The table below lists the density of states near the Fermi level and maximum atomic spin moment of 9 point defects in crystals that contain cobalt, calculated with RPBE in VASP. The crystal structures had been relaxed with PBEsol before these calculations.

```
crystal     crystal structure                                           defect  DOS within 0.4 eV of the Fermi level (states/eV per atom)  max. spin moment of an atom (μB)
Mn2CoIrGe2              P-6m2                       Ru-doped, cell of 36 atoms                                                        0.7                             2.922
Fe8Co3Ni                Pm-3m              Ni-on-Co antisite, cell of 24 atoms                                                        0.9                             2.738
Fe5Co2Ni3                P2/m                                           20% Pt                                                        0.9                             2.735
CoNiRu2                  Pmmm                                           25% Fe                                                        1.3                             2.420
CoO                      R-3m                       Li-doped, cell of 28 atoms                                                        0.9                             2.390
FeCoB                    Ima2                                            25% C                                                        0.8                             2.002
Co                        fcc                 C interstitial, cell of 28 atoms                                                        1.1                             1.706
HfCo2             cubic Laves                       Ni-doped, cell of 24 atoms                                                        1.2                             0.591
Al4CoNiPt2               Amm2  25% Cu, +1.5% biaxial strain in the (001) plane                                                        0.4                             0.476
```

The maximum atomic spin moment did not follow the density of states near the Fermi level in any clear way here. The highest density of states near the Fermi level in the table was found for CoNiRu2 with 25% Fe, at 1.3 states/eV per atom. The lowest density of states near the Fermi level was that of Al4CoNiPt2 with 25% Cu, at 0.4 states/eV per atom.